## Table of estimated Vickers hardness and bulk modulus for crystals of space group C222_1

Calculated values of estimated Vickers hardness and bulk modulus for 6 crystals of space group C222_1 follow. Method: MACE-MPA-0. Program: MACE 0.3.16.

<table>
<tr><th>crystal</th><th>estimated Vickers hardness (GPa)</th><th>bulk modulus (GPa)</th></tr>
<tr><td>AlGaBP3</td><td>7</td><td>88.3</td></tr>
<tr><td>GeSn3C2</td><td>5</td><td>90.6</td></tr>
<tr><td>Si3GeSnC5</td><td>17</td><td>179.3</td></tr>
<tr><td>AlGaBSb3</td><td>4</td><td>59.0</td></tr>
<tr><td>AlGaBN3</td><td>19</td><td>206.4</td></tr>
<tr><td>AlGaBAs3</td><td>6</td><td>74.7</td></tr>
</table>

A higher bulk modulus tends to go with a higher estimated Vickers hardness. Against this, GeSn3C2 has a higher bulk modulus than AlGaBP3 (90.6 GPa against 88.3 GPa) but a lower estimated Vickers hardness (5 GPa against 7 GPa).